For 16 films with (11-20) faces, the surface energy, work function, density of states near the Fermi level and mean nearest-neighbour distance were computed with the unnamed code using PBEsol. The values are collected in the table below.

```
crystal          crystal structure    film  surface energy (J/m²)  work function (eV)  DOS within 0.2 eV of the Fermi level (states/eV per atom)  mean nearest-neighbour distance (Å)
SrPt2Si(11-20)              P6_222  10.3 Å                   1.45                 3.8                                                      0.323                                 2.49
Al3Cu4(11-20)                 R-3m   6.7 Å                   1.36                 4.3                                                      0.341                                 2.48
HfP(11-20)                P6_3/mmc   3.6 Å                   1.56                 4.6                                                      0.427                                 2.50
ZrHfNbN3(11-20)               P3m1   9.5 Å                   2.72                 3.2                                                      0.430                                 2.13
NiS(11-20)                     R3m  18.8 Å                   0.81                 5.3                                                      0.443                                 2.20
ZrV2CN2(11-20)                P3m1   7.6 Å                   2.43                 3.5                                                      0.518                                 1.96
In2Ni2Au(11-20)               P3m1   8.6 Å                   1.17                 4.5                                                      0.537                                 2.55
Zr2CS(11-20)              P6_3/mmc   6.8 Å                   2.48                 3.4                                                      0.539                                 2.31
ZrWC2(11-20)                 P-6m2   9.3 Å                   3.59                 3.9                                                      0.539                                 2.13
TiWPC(11-20)                   R3m   4.7 Å                   2.26                 4.4                                                      0.555                                 2.18
TaNbC2(11-20)                 R-3m   4.7 Å                   3.64                 4.2                                                      0.593                                 2.16
HfMoN2(11-20)                P-6m2   7.4 Å                   1.76                 4.0                                                      0.668                                 2.09
HfVN2(11-20)                 P-6m2   5.9 Å                   2.38                 3.8                                                      0.711                                 1.99
La2Al2I(11-20)            P6_3/mmc   4.4 Å                   0.96                 3.3                                                      1.081                                 2.93
SrLa(11-20)                WC type   5.8 Å                   0.58                 2.6                                                      1.152                                 3.43
CoPt(11-20)                WC type   8.0 Å                   2.49                 5.1                                                      1.337                                 2.47
```

Broadly speaking, mean nearest-neighbour distance and surface energy move in opposite directions: the crystals whose mean nearest-neighbour distance is larger mostly show a lower surface energy. A comparison of HfP(11-20) with NiS(11-20) runs the other way. With 2.50 Å against 2.20 Å, the mean nearest-neighbour distance of HfP(11-20) is larger, while its surface energy, 1.56 J/m² against 0.81 J/m², is higher.